Here are the heat capacity at 300 K and Young's modulus of 15 crystals that contain silicon. None of these values is taken from experiment: each comes from my own r2SCAN calculation in VASP.

```
crystal    structure  isobaric heat capacity at 300 K (J/(K·mol of atoms))  Young's modulus (GPa)
SiC         wurtzite                                                  13.3                  469.2
Si3GeO8         Pmmm                                                  14.6                  496.9
SiO2          P3_221                                                  14.8                   96.0
SiGe3C4        P-43m                                                  15.6                  396.1
Si3SnO8         Pmmm                                                  15.7                  419.1
Si2GeSnO8       Cmmm                                                  16.1                  399.4
Si7C            Amm2                                                  19.1                  183.9
SiGe            Pmma                                                  21.5                  151.9
Ni3PtSi8       Pm-3m                                                  22.1                  129.1
NbSi            Cmcm                                                  22.1                  270.1
HfSi            Cmcm                                                  22.4                  249.6
Cu2HgSiS4      I-42m                                                  22.4                   81.9
CaSi2         P4_332                                                  22.4                   69.7
HfRuSi          Pnma                                                  22.8                  256.4
SiTe2          I-42d                                                  23.1                   28.4
```

The Young's modulus is highest for Si3GeO8, with 496.9 GPa, and lowest for SiTe2, with 28.4 GPa. Crystals with a higher heat capacity at 300 K mostly have a lower Young's modulus. The tendency does not hold for NbSi and SiO2: although the heat capacity at 300 K of NbSi (22.1 J/(K·mol of atoms)) is higher than that of SiO2 (14.8 J/(K·mol of atoms)), the Young's modulus of NbSi (270.1 GPa) is higher than that of SiO2 (96.0 GPa).